### Computed longitudinal speed of sound and bulk modulus of crystals of space group P2_1

MACE was used to compute the longitudinal speed of sound and bulk modulus of 11 crystals of space group P2_1 with MACE-MPA-0. The table collects the results.

| crystal | longitudinal speed of sound (km/s) | bulk modulus (GPa) |
|---|---|---|
| IrRuSi2 | 6.2 | 280.6 |
| Hf2TeSO2 | 4.2 | 114.5 |
| Ni2SiGe | 5.4 | 156.5 |
| GaOs2P | 4.4 | 184.1 |
| Ge4SnPb | 3.7 | 49.5 |
| NaAgGeS3 | 3.8 | 34.9 |
| NbAlO4 | 7.8 | 192.9 |
| Ni4Si3Ge | 6.2 | 156.9 |
| Ru2SiGe | 5.7 | 165.6 |
| RhIrSb2Se2 | 4.8 | 128.9 |
| Na5InSe2S2 | 3.4 | 22.2 |

- IrRuSi2 has the highest bulk modulus in the table, at 280.6 GPa. Na5InSe2S2 has the lowest, at 22.2 GPa.
- The longitudinal speed of sound and the bulk modulus tend to rise together. Where the longitudinal speed of sound is higher, the bulk modulus is usually higher too.
- Not every crystal fits. Ni2SiGe has a higher longitudinal speed of sound than GaOs2P, 5.4 km/s against 4.4 km/s. Yet its bulk modulus is lower, 156.5 GPa against 184.1 GPa.
- Split the table in two. The 3 crystals that contain sulfur average 57.2 GPa in bulk modulus, the rest 164.4 GPa.

Not every crystal here may be possible to make. Calculations of this kind cannot settle that, and some of these crystals exist only on paper.